This table collects the ionisation energy, electron affinity and minimum direct gap of 9 films that contain arsenic. Each value was calculated in GPAW with PBE. Before these calculations, all structures were relaxed with PBEsol.

<table>
<tr><th>crystal</th><th>crystal structure</th><th>film</th><th>ionisation energy (eV)</th><th>electron affinity (eV)</th><th>minimum direct gap (eV)</th></tr>
<tr><td>Ga5As2P3(110)</td><td>–</td><td>10 Å, As at the surface</td><td>4.9</td><td>4.089</td><td>1.6</td></tr>
<tr><td>AlGa4InAs2P4(010)</td><td>Cm</td><td>11.9 Å</td><td>5.1</td><td>4.261</td><td>1.4</td></tr>
<tr><td>AlGa2AsP2(010)</td><td>Cm</td><td>7.8 Å</td><td>5.4</td><td>4.186</td><td>1.4</td></tr>
<tr><td>CdSnAs2(110)</td><td>I-42d</td><td>4.3 Å</td><td>5.2</td><td>4.150</td><td>1.2</td></tr>
<tr><td>Ga2InAs3(110)</td><td>Cmc2_1</td><td>12.0 Å</td><td>5.0</td><td>3.964</td><td>1.0</td></tr>
<tr><td>Mg2AsCl(11-20)</td><td>R3m</td><td>10.9 Å</td><td>4.5</td><td>3.713</td><td>0.8</td></tr>
<tr><td>Ga3SbAs2(010)</td><td>Imm2</td><td>18.5 Å</td><td>4.5</td><td>3.966</td><td>0.6</td></tr>
<tr><td>Al2InAs3(11-20)</td><td>P3m1</td><td>6.2 Å</td><td>5.2</td><td>4.844</td><td>0.5</td></tr>
<tr><td>AlInAsP(010)</td><td>Pm</td><td>6.1 Å</td><td>5.2</td><td>4.739</td><td>0.5</td></tr>
</table>

Crystals with a larger electron affinity tend to have a higher ionisation energy as well. The trend does not hold for AlGa4InAs2P4(010) and CdSnAs2(110). Although the electron affinity of AlGa4InAs2P4(010) is larger, at 4.261 eV compared with 4.150 eV, its ionisation energy is lower: 5.1 eV against 5.2 eV. Al2InAs3(11-20) and AlGa2AsP2(010) form a further exception: the larger electron affinity belongs to Al2InAs3(11-20) (4.844 eV compared with 4.186 eV), yet its ionisation energy is lower (5.2 eV compared with 5.4 eV).